Table of ionisation energy, band gap, electron affinity and mean nearest-neighbour distance for films with (001) faces that contain oxygen

The ionisation energy, band gap, electron affinity and mean nearest-neighbour distance of 15 films with (001) faces that contain oxygen follow. They were calculated with the unnamed plane-wave code, using r2SCAN.

| crystal | crystal structure | film | ionisation energy (eV) | band gap (eV) | electron affinity (eV) | mean nearest-neighbour distance (Å) |
|---|---|---|---|---|---|---|
| Mg4VO5(001) | I4/m | 8.5 Å | 1.853 | 0.44 | 1.4 | 2.089 |
| ZrHfO4(001) | P-42_1m | 19.3 Å | 5.800 | 4.07 | 1.7 | 2.031 |
| HfO2(001) | P2_1/c | 5.3 Å | 7.415 | 4.80 | 2.6 | 1.977 |
| In2MoO6(001) | P4_2/mnm | 9.6 Å | 5.062 | 1.91 | 3.2 | 1.956 |
| CO2(001) | P4_12_12 | 9.9 Å | 9.447 | 6.26 | 3.2 | 1.330 |
| LiNbO3(001) | C2/c | 14.7 Å | 6.464 | 3.19 | 3.3 | 1.882 |
| TiO2(001) | Pnma | 13.5 Å | 6.907 | 3.08 | 3.8 | 1.832 |
| MoPbO4(001) | I4_1/a | 9.0 Å | 7.195 | 2.85 | 4.3 | 1.901 |
| LaBiO4(001) | C2/c | 4.1 Å | 6.086 | 1.61 | 4.5 | 2.147 |
| Bi2SO2(001) | Pnnm | 5.7 Å | 5.013 | 0.39 | 4.6 | 2.250 |
| Ga2O3(001) | C2/m | 5.6 Å | 7.059 | 2.05 | 5.0 | 1.825 |
| ScVO4(001) | I4_1/a | 10.6 Å | 8.120 | 2.79 | 5.3 | 1.786 |
| ZnSnO3(001) | C2/m | 11.8 Å | 8.015 | 2.23 | 5.8 | 1.945 |
| GeSnO4(001) | P2_1/c | 5.1 Å | 7.631 | 1.61 | 6.0 | 1.854 |
| Zn2CuAs2O8(001) | P-1 | 12.6 Å | 7.736 | 1.67 | 6.1 | 1.745 |

Of all entries, Bi2SO2(001) has the largest mean nearest-neighbour distance: 2.250 Å. At the other end is CO2(001), with 1.330 Å. As a rule, the mean nearest-neighbour distance is smaller where the ionisation energy is higher. The rule is not strict. Not every pair fits. For ZnSnO3(001) the ionisation energy is 8.015 eV and the mean nearest-neighbour distance is 1.945 Å. For Ga2O3(001) they are 7.059 eV and 1.825 Å. The mean nearest-neighbour distance of ZnSnO3(001) is larger, although its ionisation energy is higher. HfO2(001) is also an exception. Its ionisation energy is higher than that of LiNbO3(001), 7.415 eV against 6.464 eV. Yet its mean nearest-neighbour distance is larger: 1.977 Å against 1.882 Å.